UPET 0.3.1 was used with PET-OMAD-S to calculate the maximum zone-centre phonon frequency without LO shift, longitudinal speed of sound and Poisson's ratio of 9 crystals of space group Cmmm. The table gives the results.

| crystal | max. phonon at Γ, no LO shift (cm⁻¹) | longitudinal speed of sound (km/s) | Poisson's ratio |
|---|---|---|---|
| Zr4C3O | 635.00 | 7.480 | 0.23 |
| WSiGe | 383.86 | 6.037 | 0.20 |
| NbAl | 314.59 | 6.034 | 0.32 |
| Al3Ag | 304.31 | 5.181 | 0.35 |
| VMo | 274.40 | 5.879 | 0.37 |
| WMo | 238.63 | 5.298 | 0.33 |
| NbMo | 234.98 | 5.404 | 0.37 |
| TaMo | 219.90 | 4.621 | 0.37 |
| Ta2NbW3 | 208.72 | 4.322 | 0.37 |

Where the Poisson's ratio is higher, the maximum zone-centre phonon frequency without LO shift is mostly lower. Check Zr4C3O and WSiGe for yourself. Zr4C3O has the higher Poisson's ratio (0.23, against 0.20 for WSiGe), yet its maximum zone-centre phonon frequency without LO shift (635.00 cm⁻¹) is higher than that of WSiGe (383.86 cm⁻¹). The mean Poisson's ratio is 0.36 for the 4 crystals that contain molybdenum. It is 0.29 for the remaining ones.